Calculated band gaps of crystals of space group R-3c

Here we look at 11 crystals of space group R-3c. Their band gaps, given in the table, come from calculations with PBEsol carried out in FLEUR MaX-R8.1. The crystal structures used here had been relaxed beforehand with another method, PBE. Unlike the other columns, the mean atomic mass needs no calculation of this kind, since it follows from the formula.

| crystal | band gap (eV) | mean atomic mass (u) |
|---|---|---|
| AlF3 | 7.439 | 21.0 |
| YAlO3 | 4.980 | 32.8 |
| LaAlO3 | 3.944 | 42.8 |
| ScAlO3 | 3.940 | 24.0 |
| InF3 | 3.883 | 43.0 |
| CdSiO3 | 2.314 | 37.7 |
| Mg4PdO6 | 1.932 | 27.2 |
| MgOsO3 | 0.000 | 52.5 |
| Ag2Cl3 | 0.000 | 64.4 |
| Ag2I3 | 0.000 | 119.3 |
| LiOsO3 | 0.000 | 49.0 |

Along ScAlO3 3.940 eV, YAlO3 4.980 eV, LaAlO3 3.944 eV, where only one element is exchanged for its neighbour in the same group, the band gap changes direction along the way. The mean atomic mass and the band gap tend to move in opposite directions: where the mean atomic mass is higher, the band gap is usually smaller. One exception is LaAlO3 compared with Mg4PdO6. Its mean atomic mass of 42.8 u exceeds the 27.2 u of Mg4PdO6, while its band gap of 3.944 eV is larger than the 1.932 eV of Mg4PdO6. The 4 crystals that contain aluminium have a mean band gap of 5.076 eV, while the others average 1.161 eV.